### Films with (110) faces, calculated surface energy and mean nearest-neighbour distance

For 7 films with (110) faces, surface energy and mean nearest-neighbour distance were calculated with MACE-MPA-0 using MACE 0.3.16. The results are tabulated below.

| crystal | crystal structure | film | surface energy (J/m²) | mean nearest-neighbour distance (Å) |
|---|---|---|---|---|
| Fe3NiB2(110) | Fmm2 | 5.4 Å | 2.65 | 2.073 |
| Ti2N2O(110) | Cmc2_1 | 5.2 Å | 1.06 | 1.829 |
| HfO2(110) | P4_2/mnm | 10.4 Å | 1.00 | 2.030 |
| MnPtAs(110) | half-Heusler | 10.5 Å | 1.00 | 2.570 |
| AlSb(110) | zinc blende | 13.2 Å | 0.53 | 2.669 |
| Li3Au(110) | Fm-3m | 13.2 Å | 0.51 | 2.692 |
| NaTl(110) | CsCl type | 13.6 Å | 0.28 | 3.324 |

Crystals with a higher surface energy mostly have a smaller mean nearest-neighbour distance. An exception: the surface energy of Fe3NiB2(110) is higher than that of Ti2N2O(110) (2.65 J/m² against 1.06 J/m²), whereas its mean nearest-neighbour distance is larger (2.073 Å against 1.829 Å). Of the crystals listed, NaTl(110) has the largest mean nearest-neighbour distance (3.324 Å) and Ti2N2O(110) the smallest mean nearest-neighbour distance (1.829 Å).